## Table of band gap, electron affinity and ionisation energy for films with (111) faces

The following table gives calculated values of band gap, electron affinity and ionisation energy for 11 films with (111) faces. All calculations used PBE and were run in VASP.

```
crystal         crystal structure                               film  band gap (eV)  electron affinity (eV)  ionisation energy (eV)
K2PdCl6(111)                Fm-3m                             11.5 Å           1.31                   5.538                     6.9
TeS3(111)                   Im-3m                              9.6 Å           0.23                   5.332                     5.6
Cs2PbCl6(111)               Fm-3m                              6.3 Å           1.64                   5.302                     6.9
CdF2(111)                fluorite                             12.7 Å           3.01                   5.261                     8.3
Si3Br(111)                      –  10 Å, H-capped, Br at the surface           0.91                   4.446                     5.4
Li4Cu2Te3(111)                  –            11 Å, Cu at the surface           0.92                   4.052                     5.0
Si(111)                   diamond                    6.3 Å, H-capped           1.43                   3.505                     4.9
K2S(111)             antifluorite                             17.2 Å           2.08                   1.125                     3.2
Li2O(111)            antifluorite                              5.3 Å           2.85                   1.088                     3.9
Li2S(111)            antifluorite                             13.2 Å           3.60                   1.064                     4.7
C(111)                    diamond                   22.7 Å, H-capped           2.58                   0.831                     3.4
```

The highest ionisation energy in the table belongs to CdF2(111), with 8.3 eV. The lowest belongs to K2S(111), with 3.2 eV. Crystals with a higher ionisation energy tend to have a larger electron affinity as well. The trend does not hold for every pair. CdF2(111) has the higher ionisation energy (8.3 eV against 5.6 eV), yet its electron affinity is smaller than that of TeS3(111) (5.261 eV against 5.332 eV). A further exception is Li2S(111). Its ionisation energy is higher than that of K2S(111) (4.7 eV against 3.2 eV), yet its electron affinity is smaller (1.064 eV against 1.125 eV).